For 10 point defects in crystals that contain cadmium, the distance to the site's neighbours and change in volume per atom were calculated with LDA using VASP, and the results are collected below.

```
crystal	crystal structure	defect	mean distance to neighbours (Å)	change in volume (%)
Zn5Cd3S8	P3m1	12.5% Cl	2.53	3.46
Cd3HgTe3Se	R3m	Cl-doped, cell of 32 atoms	2.90	1.46
Cd8Te5Se3	Pm	6.25% In	2.75	1.02
Cd3TeS2	P3m1	Bi-doped, −3% biaxial strain in the (0001) plane, cell of 24 atoms	2.77	0.88
Ga2Cd3SnO8	Cm	6.25% N	2.07	0.17
Mg5CdTe6	C2	Al-doped, cell of 36 atoms	2.86	-0.33
Zn4CdSe2S3	R3m	P-doped, cell of 30 atoms	2.28	-1.06
Cd6TeSe5	R3	Cu-doped, cell of 24 atoms	2.41	-2.84
CdGeBi2	P-4m2	25% Sn	2.97	-2.85
Cd4PbSe5	Imm2	12.5% Al	2.41	-3.45
```

Of all entries, Zn5Cd3S8 with 12.5% Cl has the largest change in volume per atom, at 3.46 %, and Cd4PbSe5 with 12.5% Al the smallest change in volume per atom, at -3.45 %. The values of distance to the site's neighbours scatter without a clear dependence on change in volume per atom. Averaged over the 3 crystals that contain sulfur, the change in volume per atom is 1.09 %, against -0.97 % for the rest. Cu-doped Cd6TeSe5 and CdGeBi2 with 25% Sn nearly match in change in volume per atom (-2.84 %, -2.85 %) but not in distance to the site's neighbours (2.41 Å, 2.97 Å).